Calculated work function, energy above the bulk and density of states near the Fermi level, sheets that contain tellurium

The table lists work function, energy above the bulk and density of states near the Fermi level for 6 sheets that contain tellurium. I calculated all values with r2SCAN+rVV10 in VASP.

| crystal | form | work function (eV) | energy above the bulk (J/m²) | DOS within 0.2 eV of the Fermi level (states/eV per atom) |
|---|---|---|---|---|
| ZrMoTe2Se2 | single layer | 5.0 | 0.343 | 0.498 |
| Ti2Te2C | 3 layers | 4.6 | 0.368 | 0.754 |
| PtTe | 4 layers | 4.8 | 0.658 | 0.451 |
| Si2Te | 2 layers | 4.1 | 0.328 | 0.071 |
| MnGeTe3 | 2 layers | 5.1 | 0.342 | 0.418 |
| Ge2Te3 | 4 layers | 5.1 | 0.337 | 0.349 |

The energy above the bulk is highest for PtTe, with 0.658 J/m², and lowest for Si2Te, with 0.328 J/m². A higher density of states near the Fermi level tends to go with a higher energy above the bulk, though not in every case. One exception: ZrMoTe2Se2 has a higher density of states near the Fermi level than PtTe, 0.498 states/eV per atom against 0.451 states/eV per atom, but its energy above the bulk is lower, 0.343 J/m² against 0.658 J/m².